## Computed transverse speed of sound, density, elastic constant C11 and elastic constant C33 for crystals of two elements

For 7 crystals of two elements, the transverse speed of sound, density, elastic constant C11 and elastic constant C33 were calculated with WC using SIESTA, and the results are collected in the table below.

| crystal | structure | transverse speed of sound (km/s) | density (g/cm³) | C11 (GPa) | C33 (GPa) |
|---|---|---|---|---|---|
| BaO | NiAs type | 2.290 | 6.376 | 123.39 | 179.41 |
| NiO | R-3m | 3.269 | 7.024 | 343.63 | 252.48 |
| NbP | I4_1md | 4.151 | 6.545 | 343.06 | 275.24 |
| LiPd | WC type | 2.309 | 6.950 | 186.66 | 138.67 |
| Li2Pt | P6/mmm | 1.978 | 8.645 | 108.38 | 266.76 |
| NiO | P4_2/mmc | 2.613 | 6.478 | 279.67 | 457.95 |
| NaGe2 | CdI2 type | 2.027 | 3.920 | 88.03 | 34.43 |

- The elastic constant C11 and the transverse speed of sound tend to increase together: crystals with a higher elastic constant C11 mostly show a higher transverse speed of sound.
- NiO (R-3m) departs from this tendency: its elastic constant C11 is higher than that of NbP (343.63 GPa against 343.06 GPa), yet its transverse speed of sound is lower (3.269 km/s against 4.151 km/s).
- A similar elastic constant C11, 343.63 GPa for NiO (R-3m) and 343.06 GPa for NbP, does not imply a similar transverse speed of sound: the values are 3.269 km/s and 4.151 km/s.